**Crystals of two elements, with calculated density, elastic constant C33 and transverse speed of sound**

The table listed the density, elastic constant C33 and transverse speed of sound of 9 crystals of two elements, calculated with PBEsol in Quantum ESPRESSO 7.5.

```json
[
  {"crystal": "BaS3", "structure": "P-42_1m", "density (g/cm³)": 4.074, "C33 (GPa)": 66, "transverse speed of sound (km/s)": 2.50},
  {"crystal": "NiSe", "structure": "rock salt", "density (g/cm³)": 7.770, "C33 (GPa)": 161, "transverse speed of sound (km/s)": 2.24},
  {"crystal": "Al2Os", "structure": "I4/mmm", "density (g/cm³)": 9.825, "C33 (GPa)": 355, "transverse speed of sound (km/s)": 3.91},
  {"crystal": "LaI3", "structure": "P6_3/m", "density (g/cm³)": 5.679, "C33 (GPa)": 43, "transverse speed of sound (km/s)": 1.52},
  {"crystal": "ScZn2", "structure": "I4/mmm", "density (g/cm³)": 5.978, "C33 (GPa)": 127, "transverse speed of sound (km/s)": 2.82},
  {"crystal": "TaMo", "structure": "P4/nmm", "density (g/cm³)": 14.086, "C33 (GPa)": 376, "transverse speed of sound (km/s)": 2.70},
  {"crystal": "GeS2", "structure": "P3_121", "density (g/cm³)": 3.359, "C33 (GPa)": 98, "transverse speed of sound (km/s)": 1.73},
  {"crystal": "LiBr", "structure": "wurtzite", "density (g/cm³)": 2.945, "C33 (GPa)": 29, "transverse speed of sound (km/s)": 1.43},
  {"crystal": "ZrTe", "structure": "WC type", "density (g/cm³)": 7.761, "C33 (GPa)": 208, "transverse speed of sound (km/s)": 2.83}
]
```

The crystals with the higher density generally also had the higher elastic constant C33. Not every crystal followed this tendency. LaI3, with a density of 5.679 g/cm³, had a higher density than GeS2 (3.359 g/cm³), yet its elastic constant C33 of 43 GPa was lower than the 98 GPa of GeS2.